Calculated effective hole mass, Young's modulus and maximum zone-centre phonon frequency without LO shift for crystals of space group P6_3mc

Calculations with PBE in GPAW 26.7.0 gave the effective hole mass, Young's modulus and maximum zone-centre phonon frequency without LO shift for 8 crystals of space group P6_3mc, which are tabulated below.

```
crystal	hole mass (mₑ)	Young's modulus (GPa)	max. phonon at Γ, no LO shift (cm⁻¹)
ZnHgS2	0.182	58	317.24
Zn3Te2Se	0.205	60	220.09
ZnS	0.397	86	326.85
VGaC2	0.526	154	856.58
TaGaC2	3.148	163	823.13
NbAlC2	0.747	169	827.95
SiSnC2	0.476	277	856.57
SiC	0.611	430	896.57
```

Of the crystals listed, SiC had the highest Young's modulus (430 GPa) and ZnHgS2 the lowest (58 GPa). Across the table, the Young's modulus and the maximum zone-centre phonon frequency without LO shift mostly increased together. The comparison of NbAlC2 with VGaC2 ran counter to this: a Young's modulus of 169 GPa against 154 GPa came with a maximum zone-centre phonon frequency without LO shift of 827.95 cm⁻¹ against 856.58 cm⁻¹, so the maximum zone-centre phonon frequency without LO shift of NbAlC2 was lower. For the 5 crystals that contain carbon, the mean Young's modulus came to 239 GPa. For the remaining crystals it came to 68 GPa.